Listed below are 11 point defects in crystals that contain indium with their maximum shift of a host atom and maximum gap near the Fermi level, calculated in the unnamed code at the PBE level.

| crystal | crystal structure | defect | max. shift of a host atom (Å) | max. gap near the Fermi level (eV) |
|---|---|---|---|---|
| ScIn2N3 | Cmc2_1 | N vacancy (site 1 of 3), cell of 23 atoms | 0.135 | 1.111 |
| In2PN | P-4m2 | N vacancy, cell of 31 atoms | 0.159 | 0.266 |
| Y2AlGa2InN6 | P1 | N vacancy (site 4 of 6), cell of 35 atoms | 0.200 | 1.540 |
| Al2InN3 | Cmc2_1 | N vacancy (3-fold site), cell of 47 atoms | 0.206 | 2.188 |
| Ga5InN6 | P3m1 | N vacancy (site 2 of 6), cell of 47 atoms | 0.226 | 1.375 |
| Al3InO6 | R3 | Li interstitial, cell of 41 atoms | 0.247 | 3.290 |
| AlIn2N3 | P3m1 | N vacancy (site 2 of 6), cell of 47 atoms | 0.294 | 0.418 |
| Al3GaIn2P6 | Cm | P vacancy (site 4 of 4), cell of 35 atoms | 0.460 | 0.916 |
| Al3InSb2P2 | Cm | P vacancy (next to 2 Al and 2 In), cell of 31 atoms | 0.617 | 0.248 |
| Zn2Al3InO8 | Cm | Al vacancy (site 2 of 3), cell of 27 atoms | 0.903 | 2.233 |
| Sc2GaInN4 | P3m1 | Sc interstitial, cell of 33 atoms | 1.789 | 0.703 |

The maximum shift of a host atom ranges from 0.135 Å for the N vacancy in ScIn2N3 to 1.789 Å for the Sc interstitial in Sc2GaInN4. No consistent trend connects the maximum shift of a host atom with the maximum gap near the Fermi level here.